**Summary: mean nearest-neighbour distance and surface energy of films with (100) faces**

For 10 films with (100) faces I computed the mean nearest-neighbour distance and surface energy with PBEsol in Quantum ESPRESSO. The table gives the results.

| crystal | crystal structure | film | mean nearest-neighbour distance (Å) | surface energy (J/m²) |
|---|---|---|---|---|
| ZrSiTe(100) | P4/nmm | 3.7 Å | 2.651 | 1.107 |
| TiTaRu2(100) | Pmma | 8.8 Å | 2.591 | 2.460 |
| BaIn4(100) | I4/mmm | 7.4 Å | 3.114 | 0.608 |
| AlGa2As2N(100) | Imm2 | 7.4 Å | 2.164 | 0.655 |
| YVO4(100) | I4_1/amd | 7.1 Å | 1.788 | 0.559 |
| Li2SnO3(100) | Cmc2_1 | 10.1 Å | 1.912 | 0.594 |
| Al2Ni(100) | C2/m | 18.9 Å | 2.485 | 1.618 |
| AlIn2Sb3(100) | I-4m2 | 6.8 Å | 2.749 | 0.524 |
| Nb2RuWN3(100) | Imm2 | 10.5 Å | 2.071 | 1.613 |
| CsNa3O2(100) | C2/m | 6.7 Å | 2.384 | 0.216 |

The largest mean nearest-neighbour distance I found is that of BaIn4(100) (3.114 Å). The smallest mean nearest-neighbour distance is that of YVO4(100) (1.788 Å). The surface energy and the mean nearest-neighbour distance do not appear to be related in any clear way here.